**Volume per atom, density of states near the Fermi level and density across a set of crystals that contain tin**

Using VASP 6.6.1 with rSCAN, the volume per atom, density of states near the Fermi level and density were calculated for 13 crystals that contain tin. The table below shows what came out. The mean atomic mass is not a result of the calculations. It follows directly from the chemical formula.

\begin{tabular}{lrrrrr}
\hline
crystal & structure & mean atomic mass (u) & volume per atom (Å³) & DOS within 0.2 eV of the Fermi level (states/eV per atom) & density (g/cm³) \\
\hline
Al2SnPbO6 & P4/mmm & 48 & 10.213 & 0.193 & 7.7 \\
Ni2CuSn & Heusler & 75 & 12.930 & 0.509 & 9.6 \\
Sr2NbSnO6 & P4/mmm & 48 & 13.487 & 0.350 & 5.9 \\
Cu3Sn & Pmmn & 77 & 14.042 & 0.255 & 9.1 \\
V3GeSnC3 & Pmm2 & 48 & 14.561 & 0.518 & 5.4 \\
Ni3Ag2Sn2 & C2/m & 90 & 17.009 & 0.568 & 8.8 \\
Ag3Pd3Sn2 & Pmm2 & 110 & 17.229 & 0.373 & 10.6 \\
Ag3Sn & Pmmn & 111 & 18.727 & 0.271 & 9.8 \\
NiCuSnBi & P3m1 & 112 & 19.055 & 0.409 & 9.8 \\
CuAuSnBi & P3m1 & 147 & 22.302 & 0.424 & 10.9 \\
CuAgSnBi & P3m1 & 125 & 22.453 & 0.362 & 9.2 \\
AuPdSn8 & C222 & 125 & 24.736 & 0.364 & 8.4 \\
GeSn & Pmna & 96 & 28.819 & 0.068 & 5.5 \\
\hline
\end{tabular}

There is a tendency in the table: where the mean atomic mass is higher, the volume per atom is usually larger as well. It is a tendency, not a strict law, so some crystals may not follow it. NiCuSnBi does not follow this pattern. Its mean atomic mass of 112 u is higher than the 96 u of GeSn, yet its volume per atom, 19.055 Å³, is smaller than that of GeSn (28.819 Å³). The volume per atom spans a range from 10.213 Å³ for Al2SnPbO6 up to 28.819 Å³ for GeSn. These are the smallest and largest values in the table.